Listed below are the distance to the site's neighbours, density of states near the Fermi level and change in volume per atom of 7 tin-doped crystals that contain palladium, as calculated with PBEsol in VASP.

```
crystal   crystal structure                      defect  mean distance to neighbours (Å)  DOS within 0.4 eV of the Fermi level (states/eV per atom)  change in volume (%)
CuPd              CsCl type  Sn-doped, cell of 32 atoms                           2.6259                                                       0.65                 1.838
TiPdGe                P-62m  Sn-doped, cell of 27 atoms                           2.6790                                                       0.65                 2.042
LaInPd2            P6_3/mmc  Sn-doped, cell of 32 atoms                           2.7614                                                       0.54                 0.053
SrPd2As2             I4/mmm  Sn-doped, cell of 25 atoms                           2.6905                                                       0.43                 2.015
InPd                   R-3m  Sn-doped, cell of 32 atoms                           2.9447                                                       0.39                 0.147
ScPd3            Cu3Au type  Sn-doped, cell of 32 atoms                           2.8393                                                       0.30                 1.094
In7Pd3                Im-3m  Sn-doped, cell of 40 atoms                           2.7396                                                       0.22                 0.113
```

As a tendency, density of states near the Fermi level drops as distance to the site's neighbours grows. Entries with a larger distance to the site's neighbours generally show a lower density of states near the Fermi level. For Sn-doped InPd and Sn-doped In7Pd3 the tendency is reversed: distance to the site's neighbours 2.9447 Å against 2.7396 Å, density of states near the Fermi level 0.39 states/eV per atom against 0.22 states/eV per atom, so Sn-doped InPd has the larger distance to the site's neighbours but the higher density of states near the Fermi level. Of all entries, Sn-doped InPd has the largest distance to the site's neighbours (2.9447 Å) and Sn-doped CuPd the smallest (2.6259 Å). A close match in distance to the site's neighbours does not mean a close match in density of states near the Fermi level. Sn-doped TiPdGe has 2.6790 Å and Sn-doped SrPd2As2 2.6905 Å, yet the density of states near the Fermi level is 0.65 states/eV per atom for the one and 0.43 states/eV per atom for the other.